# Formation energy and shear modulus of crystals that contain palladium

Calculations with PBEsol, run in the unnamed plane-wave code, supplied the formation energy and shear modulus of the 6 crystals that contain palladium collected in the table below.

| crystal | formation energy (eV/atom) | shear modulus (GPa) |
|---|---|---|
| AlCuPd2 (I4/mmm) | -0.65 | 65 |
| Pd6SiGe2 (P-62m) | -0.66 | 55 |
| CuAuPd4Sn2 (Pmmm) | -0.38 | 36 |
| InPd5 (P-62m) | -0.31 | 54 |
| Pd2Pt7 (P-31m) | -0.02 | 70 |
| PdSn2 (fluorite) | -0.43 | 23 |

Comparing the formation energy with the shear modulus reveals no obvious pattern among these crystals. At one end of the range stands Pd2Pt7, whose formation energy of -0.02 eV/atom is the highest here. At the other end is Pd6SiGe2, with -0.66 eV/atom.